## Computed minimum direct gaps: crystals that contain silicon

The minimum direct gaps of 14 crystals that contain silicon in this table come from B3LYP calculations in PySCF 2.15.1. All geometries come from an earlier relaxation with PBE. The mean atomic mass follows directly from the composition and was not calculated.

| crystal | structure | mean atomic mass (u) | minimum direct gap (eV) |
|---|---|---|---|
| HgSiAsN | P3m1 | 79.4 | 0.8 |
| SiSn | Imm2 | 73.4 | 0.7 |
| Si3Ge5 | Cm | 55.9 | 1.2 |
| SiGe | wurtzite | 50.4 | 1.6 |
| SiGe | Imm2 | 50.4 | 1.7 |
| SiGe | Pmma | 50.4 | 1.8 |
| SiGe | zinc blende | 50.4 | 2.6 |
| SiGe | P2_1/m | 50.4 | 1.9 |
| Si3Ge | P-4m2 | 39.2 | 2.0 |
| SnSiO4 | F-43m | 35.1 | 4.8 |
| Ca3SiO | Pm-3m | 32.9 | 1.0 |
| SiGeO4 | F-43m | 27.5 | 6.4 |
| SiC | zinc blende | 20.0 | 6.4 |
| SiO2 | Fd-3m | 20.0 | 7.3 |

The largest minimum direct gap belongs to SiO2 (7.3 eV), the smallest to SiSn (0.7 eV). Where the mean atomic mass is higher, the minimum direct gap is usually smaller. Compare SiGe (zinc blende) and Ca3SiO: the mean atomic mass is higher for SiGe (zinc blende) (50.4 u, against 32.9 u), but the minimum direct gap is larger (2.6 eV, against 1.0 eV). Mean minimum direct gap: 4.9 eV for the 4 crystals that contain oxygen, 2.1 eV for the rest.